# Calculated change in volume per atom and density of states near the Fermi level of point defects in crystals that contain tantalum

The following table gives change in volume per atom and density of states near the Fermi level for each of 10 point defects in crystals that contain tantalum, as calculated at the PBE level in GPAW 26.7.0.

```
crystal  crystal structure                                              defect  change in volume (%)  DOS within 0.4 eV of the Fermi level (states/eV per atom)
TaAlSiC                R3m                                              25% Ag                  3.11                                                        0.3
TaP                WC type  12.5% Te, −1.2% biaxial strain in the (0001) plane                  2.33                                                        0.2
ZrTa2C3              P-3m1                                             16.7% B                  1.39                                                        0.3
TaNb3                Fm-3m                          Zr-doped, cell of 32 atoms                  0.62                                                        1.4
ScTaMo4              F-43m                                               25% W                  0.53                                                        0.5
TaWMo2             Heusler                          Nb-doped, cell of 32 atoms                  0.40                                                        0.5
Ta3Ga2              P4/mbm                          Al-doped, cell of 30 atoms                  0.08                                                        0.4
Ta                     bcc                          Ti-doped, cell of 32 atoms                 -0.23                                                        1.3
Ta5VC6               P-3m1                                             6.67% W                 -0.41                                                        0.4
TaZnB4                Pmmm                                             12.5% C                 -0.52                                                        0.2
```

In this table, the density of states near the Fermi level and the change in volume per atom show no clear relation to each other.